Here you find 7 point defects in crystals that contain palladium, each with its change in volume per atom, distance to the site's neighbours and density of states near the Fermi level. These numbers come from PBEsol calculations run in the unnamed code.

```
crystal   crystal structure                      defect  change in volume (%)  mean distance to neighbours (Å)  DOS within 0.4 eV of the Fermi level (states/eV per atom)
Pd2Si                 P-62m  Ni-doped, cell of 27 atoms                -1.153                           2.3244                                                       0.23
ThAl8Pd4             I4/mmm                    6.25% Zn                 0.091                           2.6876                                                       0.34
NiPdGe               P4/nmm                    12.5% Fe                 0.081                           2.5887                                                       0.38
LaPd2Sb2             P4/nmm                    12.5% Pb                 0.579                           2.7371                                                       0.45
NiPdSi                 Amm2  Cu-doped, cell of 27 atoms                -1.029                           2.4880                                                       0.48
CoNiPd2                Pmm2                      25% Fe                 0.464                           2.6029                                                       1.13
Pd                      fcc   Y-doped, cell of 27 atoms                 2.094                           2.7800                                                       1.50
```

In most cases, the crystal with the larger change in volume per atom also has the higher density of states near the Fermi level. This does not hold for ThAl8Pd4 with 6.25% Zn and Cu-doped NiPdSi. The change in volume per atom of ThAl8Pd4 with 6.25% Zn is larger (0.091 % against -1.029 %), but its density of states near the Fermi level of 0.34 states/eV per atom is lower than the 0.48 states/eV per atom of Cu-doped NiPdSi.